Using PBEsol as implemented in GPAW, the outward shift of the neighbours and defect formation energy were calculated for 15 tin vacancies. The results are shown below.

\begin{tabular}{lrrrr}
\hline
crystal & crystal structure & defect & mean outward shift of neighbours (Å) & defect formation energy (eV) \\
\hline
Si3Sn & P-3m1 & Sn vacancy, cell of 31 atoms & -0.76 & 1.536 \\
Si7Sn2C & Cm & Sn vacancy (site 2 of 2), cell of 29 atoms & -0.62 & 1.142 \\
Si5Sn3 & Amm2 & Sn vacancy (next to 3 Si and 1 Sn), cell of 31 atoms & -0.61 & 2.080 \\
Si5Ge7Sn2 & Imm2 & Sn vacancy, cell of 27 atoms & -0.55 & 2.088 \\
Ge7Sn & P3m1 & Sn vacancy, cell of 31 atoms & -0.54 & 2.070 \\
Ge3Sn & P6\_3mc & Sn vacancy, cell of 31 atoms & -0.53 & 2.037 \\
Ge5Sn & Cm & Sn vacancy (site 1 of 2), cell of 35 atoms & -0.51 & 2.280 \\
Si3Ge2Sn & P3m1 & Sn vacancy, cell of 23 atoms & -0.51 & 1.630 \\
Si7Sn & Pm & Sn vacancy, −1\% biaxial strain in the (001) plane, cell of 31 atoms & -0.48 & 2.077 \\
Si5Ge3Sn2 & Cm & Sn vacancy (next to 4 Ge), cell of 29 atoms & -0.47 & 2.309 \\
Si2GeSn & Pmm2 & Sn vacancy, +1.5\% biaxial strain in the (001) plane, cell of 31 atoms & -0.42 & 2.682 \\
InCuSn2P4 & I-4 & Sn vacancy (site 1 of 2), cell of 31 atoms & -0.29 & 3.566 \\
FeRu2Sn & Heusler & Sn vacancy, cell of 31 atoms & -0.17 & 3.661 \\
Cu2ZnSnS4 & I-42m & Sn vacancy, cell of 31 atoms & -0.17 & 3.510 \\
GeSn3O8 & Cmmm & Sn vacancy (site 1 of 2), cell of 23 atoms & 0.06 & 11.882 \\
\hline
\end{tabular}

If we order the crystals by outward shift of the neighbours, the defect formation energy mostly increases along the list as well. Check the Sn vacancy in Si3Ge2Sn and the Sn vacancy in Si5Sn3 for yourself. The Sn vacancy in Si3Ge2Sn has the larger outward shift of the neighbours (−0.51 Å, against −0.61 Å for the Sn vacancy in Si5Sn3), yet its defect formation energy (1.630 eV) is lower than that of the Sn vacancy in Si5Sn3 (2.080 eV).

Likewise, the Sn vacancy in Ge3Sn and the Sn vacancy in Si5Ge7Sn2 do not follow the tendency. For the Sn vacancy in Ge3Sn we find an outward shift of the neighbours of −0.53 Å and a defect formation energy of 2.037 eV, for the Sn vacancy in Si5Ge7Sn2 an outward shift of the neighbours of −0.55 Å and a defect formation energy of 2.088 eV. So the Sn vacancy in Ge3Sn has the larger outward shift of the neighbours, while its defect formation energy is lower. The highest defect formation energy in the table is that of the Sn vacancy in GeSn3O8, at 11.882 eV. At the other end stands the Sn vacancy in Si7Sn2C, with 1.142 eV. Each defect is neutral, and its energy is taken relative to the pure elements with which atoms are exchanged.